Crystals that contain potassium: band gaps

This table lists the band gaps of 12 crystals that contain potassium. The values were calculated with HSE06 in the unnamed code. The crystal structures had been relaxed with r2SCAN before these calculations. The mean atomic mass column was not calculated. It comes from the formula of each crystal.

| crystal | structure | band gap (eV) | mean atomic mass (u) |
|---|---|---|---|
| KAlGe | P4/nmm | 0.00 | 46.2 |
| KNbO3 | P4mm | 2.90 | 36.0 |
| KScZr2O6 | P4/mmm | 3.07 | 36.2 |
| KLiTa2O6 | R3m | 3.29 | 50.4 |
| KYS2 | R-3m | 3.32 | 48.0 |
| KNbO3 | R3m | 3.68 | 36.0 |
| KLiTa2O6 | Fm-3m | 3.69 | 50.4 |
| CsKSn4Cl10 | I422 | 3.87 | 62.6 |
| KLaZr2O6 | P4/mmm | 4.55 | 45.6 |
| KLaHf2O6 | Amm2 | 5.10 | 63.1 |
| KScHf2O6 | Amm2 | 5.22 | 53.7 |
| KTaO3 | R-3 | 6.23 | 53.6 |

The columns for band gap and mean atomic mass show a trend. The mean atomic mass mostly increases as the band gap increases. The trend does not hold for KNbO3 (R3m) and KAlGe. KNbO3 (R3m) has a band gap of 3.68 eV, while KAlGe has 0.00 eV. However, KNbO3 (R3m) has a mean atomic mass of 36.0 u, which is lower than the 46.2 u of KAlGe. KLaZr2O6 and KLiTa2O6 (R3m) are another exception. KLaZr2O6 has the larger band gap, with 4.55 eV against 3.29 eV. Still, its mean atomic mass of 45.6 u is lower than the 50.4 u of KLiTa2O6 (R3m).